# Table of work function and density of states near the Fermi level: films with (0001) faces

GPAW calculations with SCAN gave the work function and density of states near the Fermi level of the 8 films with (0001) faces set out in the table. These runs used structures relaxed previously with PBE.

```
crystal,crystal structure,film,work function (eV),DOS within 0.2 eV of the Fermi level (states/eV per atom)
Cu(0001),–,"13 Å, Cu at the surface",4.8,0.3
Ti(0001),hcp,4.6 Å,4.3,2.0
TaNb2Si6(0001),–,"13 Å, Ta at the surface",4.3,0.6
NbSi2(0001),–,"13 Å, Nb at the surface",4.1,0.6
Tl3Cd2(0001),–,"14 Å, Cd at the surface",4.0,0.6
In2Tl3(0001),–,"14 Å, In at the surface",3.8,0.5
Pb(0001),hcp,14.6 Å,3.8,0.7
Tl(0001),–,"14 Å, Tl at the surface",3.6,0.5
```

As far as this table goes, knowing the density of states near the Fermi level of a crystal tells one little about its work function. The largest work function in the table belongs to Cu(0001) (4.8 eV), and the smallest to Tl(0001) (3.6 eV). The 3 crystals that contain thallium have a mean work function of 3.8 eV, against 4.3 eV for the others.